Crystals of two elements: density and mean nearest-neighbour distance

For 13 crystals of two elements I ran PW91 calculations in Quantum ESPRESSO. The table gives the resulting density and mean nearest-neighbour distance. The mean atomic mass follows from the formula alone.

| crystal | density (g/cm³) | mean nearest-neighbour distance (Å) | mean atomic mass (u) |
|---|---|---|---|
| Pd3Sn (Cu3Au type) | 11.015 | 2.8579 | 109.5 |
| InCu (CsCl type) | 8.320 | 2.8488 | 89.2 |
| CdSe (wurtzite) | 5.381 | 2.6753 | 95.7 |
| AgF (rock salt) | 6.730 | 2.5014 | 63.4 |
| SnO2 (P4_2/mnm) | 6.644 | 2.0888 | 50.2 |
| TaW (R-3m) | 17.235 | 2.7871 | 182.4 |
| NbC (NiAs type) | 7.738 | 2.2424 | 52.5 |
| TaW (Cmmm) | 17.800 | 2.7936 | 182.4 |
| TiSi (Cmmm) | 4.297 | 2.6320 | 38.0 |
| Ta3Si (Pm-3n) | 14.091 | 2.6378 | 142.7 |
| InIr (CsCl type) | 14.843 | 2.8152 | 153.5 |
| AlN (wurtzite) | 3.196 | 1.9028 | 20.5 |
| NbCu (NiAs type) | 7.800 | 2.4892 | 78.2 |

Where the mean nearest-neighbour distance is larger, the mean atomic mass is mostly higher as well. Pd3Sn and TaW (R-3m) go against this. Pd3Sn has the larger mean nearest-neighbour distance (2.8579 Å against 2.7871 Å), yet its mean atomic mass is lower: 109.5 u against 182.4 u. The mean nearest-neighbour distance ranges from 1.9028 Å for AlN to 2.8579 Å for Pd3Sn.